The table below lists the defect formation energy and maximum shift of a host atom of 15 oxygen interstitials, all calculated with SevenNet-l3i5 in SevenNet.

```
crystal    crystal structure                                                                    defect  defect formation energy (eV)  max. shift of a host atom (Å)
Rh                       fcc                                          O interstitial, cell of 28 atoms                         0.827                          0.270
Y2O3                   P-3m1                                          O interstitial, cell of 31 atoms                         0.539                          0.698
Ti8C5                   R-3m                                          O interstitial, cell of 27 atoms                        −4.693                          0.067
TaNbC                   P3m1                                          O interstitial, cell of 28 atoms                        −2.595                          0.064
SiO2                      C2                                          O interstitial, cell of 25 atoms                         1.801                          1.098
RhPb2                 I4/mcm                                          O interstitial, cell of 25 atoms                        −1.235                          0.192
Zn4Te2SeS                 Cm                                          O interstitial, cell of 33 atoms                        −0.192                          0.702
GaP              zinc blende                                          O interstitial, cell of 33 atoms                        −1.092                          0.525
KNaCl2                  R-3m                                          O interstitial, cell of 29 atoms                         1.118                          0.532
HfN                rock salt                                          O interstitial, cell of 33 atoms                        −0.662                          0.302
TaC                NiAs type                                          O interstitial, cell of 37 atoms                         0.802                          0.422
SnSiO4                  Cmmm                                          O interstitial, cell of 25 atoms                         1.896                          0.722
Ta3Sb                  Pm-3n                                          O interstitial, cell of 33 atoms                        −1.783                          0.165
InBiO3                   R32                                          O interstitial, cell of 31 atoms                         0.742                          1.397
AuPd                    R-3m  O interstitial, +1% biaxial strain in the (0001) plane, cell of 33 atoms                         0.484                          0.295
```

- Looking at the defect formation energy, the values span from −4.693 eV for the O interstitial in Ti8C5 to 1.896 eV for the O interstitial in SnSiO4.
- Sorting the table by maximum shift of a host atom shows the defect formation energy mostly rising with it, so crystals with a larger maximum shift of a host atom usually have a higher defect formation energy.
- The O interstitial in Zn4Te2SeS and the O interstitial in Rh break the pattern: the O interstitial in Zn4Te2SeS has the larger maximum shift of a host atom of the two (0.702 Å versus 0.270 Å), and still its defect formation energy (−0.192 eV) is lower than that of the O interstitial in Rh (0.827 eV).
- The O interstitial in GaP and the O interstitial in AuPd also go against the tendency. The maximum shift of a host atom of the O interstitial in GaP is larger at 0.525 Å, compared with 0.295 Å for the O interstitial in AuPd, but its defect formation energy is lower, −1.092 eV against 0.484 eV.
- For the 3 crystals that contain carbon, the defect formation energy averages −2.162 eV, whereas the other crystals come to 0.204 eV on average.

These energies describe neutral defects, where atoms are exchanged with the pure elements.